# Calculated work function, density of states near the Fermi level and surface energy for films with (11-20) faces

The work function, density of states near the Fermi level and surface energy of 16 films with (11-20) faces were computed in Quantum ESPRESSO at the PBE level and are listed here.

| crystal | crystal structure | film | work function (eV) | DOS within 0.2 eV of the Fermi level (states/eV per atom) | surface energy (J/m²) |
|---|---|---|---|---|---|
| AgSnSe2(11-20) | R-3m | 4.1 Å | 5.06 | 0.6 | 0.268 |
| CoPdSeO(11-20) | R3m | 9.5 Å | 5.00 | 0.7 | 0.344 |
| PdPtTe2(11-20) | R3m | 8.0 Å | 4.79 | 0.6 | 0.586 |
| Ag2F(11-20) | CdI2 type | 6.1 Å | 4.71 | 0.1 | 0.597 |
| GaIr2Pb(11-20) | P-6m2 | 3.9 Å | 4.29 | 0.8 | 0.804 |
| AlCu(11-20) | R-3m | 5.6 Å | 4.02 | 0.4 | 1.132 |
| CoPd(11-20) | R-3m | 5.4 Å | 4.52 | 1.3 | 1.682 |
| NiPd(11-20) | R-3m | 4.0 Å | 4.66 | 1.9 | 1.746 |
| Ti(11-20) | P6/mmm | 4.6 Å | 3.84 | 2.3 | 1.931 |
| TiNbInC(11-20) | P-6m2 | 7.9 Å | 3.60 | 0.6 | 2.152 |
| Nb4PC2S(11-20) | P-6m2 | 8.3 Å | 4.13 | 0.6 | 2.167 |
| CoRh(11-20) | WC type | 6.6 Å | 4.40 | 1.3 | 2.327 |
| TaC(11-20) | P6_3/mmc | 5.6 Å | 4.01 | 0.4 | 2.359 |
| TaNbN2(11-20) | P-6m2 | 4.5 Å | 4.09 | 0.7 | 2.427 |
| NbN(11-20) | NiAs type | 8.9 Å | 3.89 | 0.4 | 2.513 |
| Nb3VN4(11-20) | P-6m2 | 5.8 Å | 3.99 | 0.7 | 2.719 |

At 5.06 eV, the work function of AgSnSe2(11-20) is the largest in the set, and at 3.60 eV, that of TiNbInC(11-20) is the smallest. In most pairs, the crystal with the higher surface energy has the smaller work function.

TaNbN2(11-20) and Ti(11-20) run against this tendency: TaNbN2(11-20) has the higher surface energy (2.427 J/m² against 1.931 J/m²), yet its work function is larger, 4.09 eV against 3.84 eV. The comparison of CoRh(11-20) with AlCu(11-20) gives one more exception. Although CoRh(11-20) has the higher surface energy (2.327 J/m² against 1.132 J/m²), its work function is larger than that of AlCu(11-20) (4.40 eV against 4.02 eV). For the rest of the table the mean work function is 4.17 eV, compared with 4.74 eV for the 4 crystals that contain palladium.